### Table of distance to the site's neighbours, change in volume per atom, maximum gap near the Fermi level and substitution energy for calcium-doped crystals

For 7 calcium-doped crystals, we calculated the distance to the site's neighbours, change in volume per atom, maximum gap near the Fermi level and substitution energy with PBEsol, running the unnamed code. Here is what came out.

```
crystal,crystal structure,defect,mean distance to neighbours (Å),change in volume (%),max. gap near the Fermi level (eV),substitution energy (eV)
LiLa2FeO6,R-3,"Ca-doped, cell of 40 atoms",2.6033,-0.556,0.6,3.650
MgSe,zinc blende,"Ca-doped, cell of 54 atoms",2.7618,1.065,2.5,-0.810
BaTiO3,R3m,"Ca-doped, cell of 45 atoms",2.7814,-1.079,2.3,0.316
NaLiAg2Cl4,Pmm2,"Ca-doped, cell of 32 atoms",2.7265,3.750,1.7,-0.496
ZrO2,P4_2/nmc,"Ca-doped, cell of 48 atoms",2.2769,1.086,4.0,6.468
KMgP,Cmme,"Ca-doped, −4.5% biaxial strain in the (110) plane, cell of 24 atoms",3.4204,-0.607,1.6,0.564
Sr2GeS4,P2_1/m,"Ca-doped, cell of 28 atoms",2.9462,-0.951,2.1,0.445
```

On the whole, the change in volume per atom goes down as the distance to the site's neighbours goes up, although some crystals may not fit the trend. The trend does not hold for Ca-doped KMgP compared with Ca-doped BaTiO3. With 3.4204 Å against 2.7814 Å, Ca-doped KMgP has the larger distance to the site's neighbours, but its change in volume per atom of −0.607 % is larger than that of Ca-doped BaTiO3, which is −1.079 %. The distance to the site's neighbours barely separates Ca-doped MgSe from Ca-doped BaTiO3, at 2.7618 Å and 2.7814 Å, while the change in volume per atom does, at 1.065 % and −1.079 %. The defect energies are for neutral defects, with atoms exchanged with the pure elements.